Calculated elastic constant C33 and elastic constant C12 of crystals that contain tellurium

We look at 11 crystals that contain tellurium in this table. The columns hold the elastic constant C33 and elastic constant C12. Every value was calculated with UPET 0.3.1 using PET-MAD-S 1.6.

| crystal | C33 (GPa) | C12 (GPa) |
|---|---|---|
| ZnBeTeSe (P3m1) | 130 | 37 |
| Zn5Te2S3 (R3m) | 116 | 39 |
| ZnPb2Te3 (I4/mmm) | 88 | 28 |
| ZnSnTeSe (P4/mmm) | 86 | 47 |
| Cd2HgTeS2 (P3m1) | 79 | 37 |
| AuSbTe2 (R3m) | 61 | 32 |
| Cd4HgTe5 (R3m) | 58 | 31 |
| MgAg2GeTe4 (I-4) | 50 | 38 |
| Cd4HgTe5 (I-4) | 43 | 31 |
| KTe2Se6 (R-3m) | 42 | 22 |
| Sc3AgAs2Te2 (P-4m2) | 32 | 126 |

In this table, knowing the elastic constant C33 of a crystal tells you little about its elastic constant C12. The two are not clearly linked. In this set, Sc3AgAs2Te2 has the highest elastic constant C12: 126 GPa. KTe2Se6 lies at the other end, with 22 GPa.